The defect formation energy, maximum shift of a host atom and outward shift of the neighbours of point defects in crystals that contain niobium

For 8 point defects in crystals that contain niobium, the defect formation energy, maximum shift of a host atom and outward shift of the neighbours were calculated with MACE-MPA-0 using MACE, and the results are collected in the following table.

```
crystal,crystal structure,defect,defect formation energy (eV),max. shift of a host atom (Å),mean outward shift of neighbours (Å)
ScNbO4,Pmc2_1,"O vacancy (site 4 of 4), cell of 23 atoms",4.4,0.29,0.20
NbC,I4/mmm,"C vacancy, −0.8% biaxial strain in the (001) plane, cell of 31 atoms",-1.3,0.12,0.08
TiNbRu2,Heusler,"Nb vacancy, cell of 31 atoms",1.6,0.11,0.02
NbCr2,cubic Laves,"Nb-on-Cr antisite, cell of 24 atoms",0.8,0.10,0.09
Nb2GaC,P6_3/mmc,"Ga-on-Nb antisite, cell of 32 atoms",2.7,0.07,0.02
TaNbC2,P-6m2,"C vacancy (next to 6 Nb), cell of 31 atoms",0.5,0.07,0.07
Ba3HfNb2O9,P4/mmm,"Ba vacancy (site 2 of 2), cell of 29 atoms",2.7,0.05,0.03
NbAlCo2,P4/mmm,"Al vacancy, cell of 31 atoms",3.3,0.04,0.01
```

The two ends of the range in outward shift of the neighbours are marked by the O vacancy in ScNbO4, with 0.20 Å, and by the Al vacancy in NbAlCo2, with 0.01 Å. The outward shift of the neighbours and the maximum shift of a host atom broadly rise together. Where the outward shift of the neighbours is larger, the maximum shift of a host atom is usually larger too. A counterexample is provided by the C vacancy in TaNbC2, whose outward shift of the neighbours of 0.07 Å is larger than the 0.02 Å of the Nb vacancy in TiNbRu2, while its maximum shift of a host atom of 0.07 Å is smaller than that of the Nb vacancy in TiNbRu2, which is 0.11 Å.

The energies listed are for neutral defects, where atoms are exchanged with the pure elements.